**Crystals that contain lithium compared by maximum zone-centre phonon frequency without LO shift, transverse speed of sound and minimum optical phonon frequency**

The maximum zone-centre phonon frequency without LO shift, transverse speed of sound and minimum optical phonon frequency of 10 crystals that contain lithium were calculated with UPET 0.3.1 at the PET-OMat-S level and are collected in the table.

| crystal | max. phonon at Γ, no LO shift (cm⁻¹) | transverse speed of sound (km/s) | min. optical phonon at Γ (cm⁻¹) |
|---|---|---|---|
| Li3Sb (P4/mmm) | 374.4 | 2.42 | 207.16 |
| Li2ScGaO4 (C2/m) | 563.4 | 3.67 | 172.24 |
| Li3Ni3RuO8 (R-3m) | 625.2 | 3.07 | 123.33 |
| Li3Fe3PdO8 (R-3m) | 561.0 | 3.33 | 111.22 |
| LiBePS4 (I-4) | 554.9 | 3.11 | 110.77 |
| Li4SiGeS6 (P1) | 568.5 | 2.78 | 84.54 |
| Li2Y2MgSn (P-6m2) | 364.6 | 2.41 | 65.24 |
| LiY2MgNi (Cmmm) | 377.2 | 2.08 | 58.26 |
| Li2AlGaTe4 (Pc) | 326.6 | 1.80 | 38.55 |
| Na3Li2Cl5 (C2/m) | 265.0 | 2.69 | -55.77 |

- On the whole, the maximum zone-centre phonon frequency without LO shift is higher where the transverse speed of sound is higher.
- One exception is Na3Li2Cl5, whose transverse speed of sound of 2.69 km/s is higher than the 2.08 km/s of LiY2MgNi, whilst its maximum zone-centre phonon frequency without LO shift, 265.0 cm⁻¹, is lower than 377.2 cm⁻¹.
- Li2ScGaO4 has the highest transverse speed of sound in the table (3.67 km/s), and Li2AlGaTe4 the lowest transverse speed of sound (1.80 km/s).

Where a phonon frequency in the table is negative, it should be read as imaginary, so the structure is not stable in this form.